### Crystals of space group F-43m: mean nearest-neighbour distance and transverse speed of sound

The table lists the mean nearest-neighbour distance and transverse speed of sound of 10 crystals of space group F-43m, which we calculate with SevenNet-0+D3(BJ) in SevenNet 0.13.0.

| crystal | mean nearest-neighbour distance (Å) | transverse speed of sound (km/s) |
|---|---|---|
| Cd4SiSnO8 | 1.9557 | 2.38 |
| Ti5SiN8 | 1.8971 | 4.49 |
| CsRbPtI6 | 2.9845 | 0.85 |
| TaPbSbO6 | 2.0754 | 2.74 |
| Li6PIO5 | 1.8761 | 3.16 |
| BaSrTiSnO6 | 2.1604 | 3.91 |
| Si5SnN8 | 1.8684 | 5.52 |
| ZrSi5N8 | 1.8634 | 4.47 |
| MgZnAl4O8 | 1.9265 | 4.72 |
| MgGa4CdO8 | 2.0194 | 3.11 |

The mean nearest-neighbour distance reaches its maximum for CsRbPtI6 (2.9845 Å) and its minimum for ZrSi5N8 (1.8634 Å). Crystals with a higher transverse speed of sound mostly have a smaller mean nearest-neighbour distance. BaSrTiSnO6 and Cd4SiSnO8 run against this tendency: BaSrTiSnO6 has the higher transverse speed of sound of the two (3.91 km/s against 2.38 km/s), yet its mean nearest-neighbour distance, 2.1604 Å, is larger than that of Cd4SiSnO8, 1.9557 Å.